Here are 12 crystals that contain vanadium with their mean nearest-neighbour distance, density and density of states near the Fermi level. The values were calculated with PBEsol, using VASP 6.6.1. Unlike the other columns, the mean atomic mass is simply worked out from the formula and is not a computed result.

| crystal | structure | mean nearest-neighbour distance (Å) | density (g/cm³) | DOS within 0.2 eV of the Fermi level (states/eV per atom) | mean atomic mass (u) |
|---|---|---|---|---|---|
| ScVCd | I4mm | 2.840 | 6.39 | 0.78 | 69.44 |
| TiVSi | half-Heusler | 2.567 | 4.04 | 1.09 | 42.30 |
| TaVSi2 | Pmm2 | 2.559 | 8.38 | 0.51 | 72.02 |
| VPt2Si | P2_1/m | 2.447 | 13.52 | 0.73 | 117.30 |
| V2NiMoSi2 | R3m | 2.417 | 6.33 | 1.08 | 52.12 |
| V2SiAs2S2 | P-6m2 | 2.377 | 4.71 | 0.60 | 49.13 |
| TaNb2VN4 | R-3m | 2.138 | 9.82 | 0.58 | 59.22 |
| Nb2V2WC5 | R-3m | 2.137 | 8.85 | 0.51 | 53.16 |
| Ta2VC3 | I4/mmm | 2.132 | 11.96 | 0.39 | 74.81 |
| Hf2VO6 | P-3m1 | 2.088 | 9.37 | 0.33 | 55.99 |
| TaNbVN3 | P-6 | 2.043 | 9.67 | 0.25 | 61.14 |
| VN | P6_3/mmc | 2.042 | 6.42 | 0.36 | 32.47 |

On the whole, the mean nearest-neighbour distance goes up with the density of states near the Fermi level: where the density of states near the Fermi level is higher, the mean nearest-neighbour distance is mostly larger too. The tendency does not hold for V2SiAs2S2 and TaVSi2. Although V2SiAs2S2 has a higher density of states near the Fermi level (0.60 states/eV per atom against 0.51 states/eV per atom), its mean nearest-neighbour distance (2.377 Å) is smaller than that of TaVSi2 (2.559 Å). The mean nearest-neighbour distance is largest for ScVCd (2.840 Å) and smallest for VN (2.042 Å).